## Computed minimum direct gap and volume per atom of crystals that contain zinc

We calculate the minimum direct gap and volume per atom of 14 crystals that contain zinc with TPSS, using VASP, and collect the results below. We take the mean atomic mass from the formula. It is not a calculation result.

```
crystal        structure  minimum direct gap (eV)  mean atomic mass (u)  volume per atom (Å³)
Mg4ZnHgAs4          P3m1                      0.2                  66.3                 21.13
LiZnN       half-Heusler                      0.5                  28.8                  9.78
LiZnAs      half-Heusler                      0.8                  49.1                 17.34
Zn3Cd4Se7           Imm2                      0.8                  85.6                 26.63
LiZnSb      half-Heusler                      0.9                  64.7                 21.32
ZnCd5Te6              R3                      0.9                 116.1                 34.73
ZnSnO3               R3c                      1.3                  46.4                 11.47
Zn4TeSeS2           Pmm2                      1.3                  66.5                 22.59
ZnSe         zinc blende                      1.5                  72.2                 22.96
Zn2SeS              P3m1                      1.7                  60.4                 21.55
LiZnP       half-Heusler                      1.7                  34.4                 15.60
ZnO            rock salt                      2.2                  40.7                  9.90
MgZnS2             P-4m2                      2.8                  38.5                 21.33
Mg5ZnO6             Cmmm                      3.8                  23.6                  9.54
```

ZnCd5Te6 has the largest volume per atom in the table, at 34.73 Å³, and Mg5ZnO6 the smallest, at 9.54 Å³. A larger volume per atom usually goes with a higher mean atomic mass in this set. MgZnS2 and LiZnAs go the other way. MgZnS2 has the larger volume per atom, 21.33 Å³ against 17.34 Å³, and still its mean atomic mass is lower, 38.5 u against 49.1 u. The volume per atom increases step by step along LiZnN 9.78 Å³, LiZnP 15.60 Å³, LiZnAs 17.34 Å³, LiZnSb 21.32 Å³, where only one element moves down its group.